Calculated with r2SCAN+SOC in the unnamed code, the change in volume per atom and distance to the site's neighbours of 12 point defects in crystals that contain copper are listed here.

```
crystal,crystal structure,defect,change in volume (%),mean distance to neighbours (Å)
Cu2ZnSnS4,I-4,"Bi-doped, cell of 40 atoms",4.1,2.85
ZnCu2GeSe4,I-42m,"Sb-doped, cell of 32 atoms",2.2,2.66
Cu3Pt,Cu3Au type,"Ni-doped, cell of 32 atoms",-1.2,2.55
GaCuO2,Pna2_1,12.5% Al,-0.8,1.77
Cu3PSe4,Pmn2_1,16.7% Hg,5.8,2.70
GaCuTe2,I-42d,"Cd-doped, cell of 40 atoms",2.7,2.81
Al2Cu,I4/mcm,6.25% Sb,2.9,3.00
CuInS2,I-42d,25% Cd,6.6,2.55
CuAu,P4/mmm,25% Ag,-0.2,2.74
SrCuO2,P4/mmm,25% Sb,5.8,2.06
CuSn,NiAs type,"Al-doped, cell of 32 atoms",-1.3,2.62
In2CuAsSe2,I-4m2,"Br-doped, cell of 30 atoms",2.5,2.91
```

Al2Cu with 6.25% Sb has the largest distance to the site's neighbours in the table, 3.00 Å. The smallest belongs to GaCuO2 with 12.5% Al, with 1.77 Å. Across these crystals, change in volume per atom and distance to the site's neighbours appear unrelated.